## Calculated density, volume per atom and formation energy for crystals of space group C2

For 12 crystals of space group C2, density, volume per atom and formation energy were calculated with MACE-MPA-0 in MACE. The table sums up what came out. The mean atomic mass in the table is not a calculated result. It follows directly from the formula.

```
crystal       density (g/cm³)  volume per atom (Å³)  formation energy (eV/atom)  mean atomic mass (u)
GaInTeSe                5.204                  31.2                     -0.3714                 97.78
Ge4Se5S3                3.956                  27.3                     -0.2843                 65.13
Ti2SiGe3                6.086                  15.5                     -0.4398                 56.95
AlGaCu2Se2S2            4.479                  20.7                     -0.6277                 55.73
MgSi2SnO7               4.038                  11.6                     -2.6429                 28.29
CsVAs2Te7               4.532                  40.9                     -0.1906                111.54
Tl3Cu5O4                7.259                  19.0                     -0.5493                 82.91
Y2TaNbO8                6.289                  12.8                     -3.3491                 48.30
Ga6AsP5                 4.208                  21.3                     -0.4200                 54.01
Ti2SiO6                 2.344                  17.3                     -3.0882                 24.42
ZrTi2O6                 2.482                  21.0                     -3.1943                 31.44
Si3CO8                  2.516                  12.3                     -2.4309                 18.69
```

In most cases a higher mean atomic mass goes along with a larger volume per atom. Ti2SiGe3 and ZrTi2O6 are a case where it does not hold. Ti2SiGe3 has 56.95 u for mean atomic mass and ZrTi2O6 has 31.44 u, yet the volume per atom of Ti2SiGe3 is smaller, at 15.5 Å³ against 21.0 Å³.

Calculations like these do not tell us whether every one of these crystals can actually be made, and some exist only on paper.